### Data: densities of states near the Fermi level of crystals that contain niobium

The following 11 crystals that contain niobium are listed with their densities of states near the Fermi level, as calculated in CP2K with optB88-vdW. All crystal structures come from a prior relaxation with r2SCAN. Mean atomic masses are taken from the formulas, not from the calculations.

| crystal | structure | DOS within 0.2 eV of the Fermi level (states/eV per atom) | mean atomic mass (u) |
|---|---|---|---|
| TaNb2N3 | Cm | 0.1 | 68 |
| Ta5NbC3 | Cm | 0.2 | 115 |
| ZrNbSnPbO6 | Imm2 | 0.3 | 61 |
| Nb3VN4 | Pmm2 | 0.3 | 48 |
| Ta3NbC4 | Cmmm | 0.3 | 85 |
| NbO | Pm-3m | 0.4 | 54 |
| TaNb2CN2 | Amm2 | 0.4 | 68 |
| NbV3C4 | Cmmm | 0.5 | 37 |
| Nb3Sb | Pm-3n | 0.6 | 100 |
| TiNb2CN2 | Amm2 | 0.7 | 46 |
| Nb8Au | I4/mmm | 0.9 | 104 |

The data show no clear dependence of mean atomic mass on density of states near the Fermi level. Mean density of states near the Fermi level: 0.2 states/eV per atom for the 4 crystals that contain tantalum, 0.5 states/eV per atom for the rest. The density of states near the Fermi level of Nb8Au, 0.9 states/eV per atom, is the highest in the table. That of TaNb2N3, 0.1 states/eV per atom, is the lowest.